Computed density and Young's modulus of selected crystals of space group Fm-3m

For 11 crystals of space group Fm-3m, the table reports the density and Young's modulus, computed at the PBEsol level in VASP.

```json
[
  {"crystal": "KLi3", "density (g/cm³)": 0.779, "Young's modulus (GPa)": 2.8},
  {"crystal": "Cs3Ba", "density (g/cm³)": 2.452, "Young's modulus (GPa)": 3.7},
  {"crystal": "Cs2SnBr6", "density (g/cm³)": 4.547, "Young's modulus (GPa)": 15.6},
  {"crystal": "Rb2TeBr6", "density (g/cm³)": 4.202, "Young's modulus (GPa)": 16.7},
  {"crystal": "Tl2SiF6", "density (g/cm³)": 6.176, "Young's modulus (GPa)": 17.2},
  {"crystal": "Cs2NaBiCl6", "density (g/cm³)": 3.746, "Young's modulus (GPa)": 26.1},
  {"crystal": "Na3Sb", "density (g/cm³)": 3.069, "Young's modulus (GPa)": 29.7},
  {"crystal": "BaCaLi2H6", "density (g/cm³)": 3.042, "Young's modulus (GPa)": 108.7},
  {"crystal": "BaNb2PbO6", "density (g/cm³)": 7.803, "Young's modulus (GPa)": 177.5},
  {"crystal": "Sr2TiPbO6", "density (g/cm³)": 6.541, "Young's modulus (GPa)": 190.3},
  {"crystal": "ZnPt6Sn", "density (g/cm³)": 18.349, "Young's modulus (GPa)": 214.4}
]
```

The density ranges from 0.779 g/cm³ for KLi3 to 18.349 g/cm³ for ZnPt6Sn. As a tendency, the Young's modulus is higher for crystals whose density is higher. Cs2SnBr6 and BaCaLi2H6 run against the tendency: with a density of 4.547 g/cm³ against 3.042 g/cm³, Cs2SnBr6 has the higher density, whereas its Young's modulus, 15.6 GPa against 108.7 GPa, is lower.